## Computed density and volume per atom for crystals of two elements

We calculate the density and volume per atom of 10 crystals of two elements with PBE, using VASP 6.6.1, and collect the values in the table below. We take the mean atomic mass from the formula, not from the calculations.

| crystal | density (g/cm³) | volume per atom (Å³) | mean atomic mass (u) |
|---|---|---|---|
| Sr2Ga (CdI2 type) | 3.3 | 41.2 | 81.65 |
| KZr2 (cubic Laves) | 4.0 | 30.5 | 73.85 |
| MgSb (rock salt) | 4.6 | 26.4 | 73.03 |
| DyBe (Cmcm) | 7.3 | 19.6 | 85.76 |
| Be2Br (Pnnm) | 3.1 | 17.7 | 32.64 |
| Ti2W (Fmmm) | 9.3 | 16.6 | 93.19 |
| AlPt2 (fluorite) | 14.1 | 16.4 | 139.05 |
| W3O (Cu3Au type) | 16.0 | 14.7 | 141.88 |
| WSi4 (I4/mmm) | 7.0 | 14.1 | 59.24 |
| B5P (P4mm) | 1.7 | 13.5 | 14.17 |

B5P marks the lower end of the volume per atom values with 13.5 Å³, and Sr2Ga the upper end with 41.2 Å³. The volume per atom does not follow the density in any clear way here.

The density depends on two quantities only: the mean atomic mass and the volume per atom. Their quotient, in u per Å³, times 1.6605 yields g/cm³. Among the 3 crystals that contain tungsten, the mean volume per atom is 15.1 Å³, against 23.6 Å³ for all other entries.